Crystals that contain oxygen: band gaps

The table lists band gaps for 12 crystals that contain oxygen, calculated with PBEsol in FLEUR. The mean atomic mass is not a calculated result but follows from the formula.

| crystal | mean atomic mass (u) | band gap (eV) |
|---|---|---|
| SnSiO4 (I4_1md) | 35.1 | 2.36 |
| CaNb2PbO6 (P4mm) | 52.9 | 0.00 |
| LuVO3 (cubic perovskite) | 54.8 | 0.00 |
| Gd2O3 (P6/mmm) | 72.5 | 1.52 |
| WMoO6 (P4mm) | 47.0 | 0.16 |
| LiZn3SbO6 (R-3c) | 38.3 | 1.56 |
| Sr2HfTiO6 (P4/mcc) | 49.8 | 2.68 |
| Rb2NiO2 (I4/mmm) | 52.3 | 0.92 |
| CaZn5O6 (P3m1) | 38.6 | 0.84 |
| Lu8Te3SO8 (P4/mmm) | 97.1 | 0.55 |
| BeO (wurtzite) | 12.5 | 7.48 |
| InHgO (P4/mmm) | 110.5 | 0.00 |

Where the band gap is larger, the mean atomic mass is mostly lower. The trend does not hold for Gd2O3 and WMoO6. With 1.52 eV against 0.16 eV, the band gap of Gd2O3 is larger, while its mean atomic mass, 72.5 u against 47.0 u, is higher. Likewise, Lu8Te3SO8 combines a larger band gap than CaNb2PbO6 (0.55 eV versus 0.00 eV) with a higher mean atomic mass (97.1 u versus 52.9 u).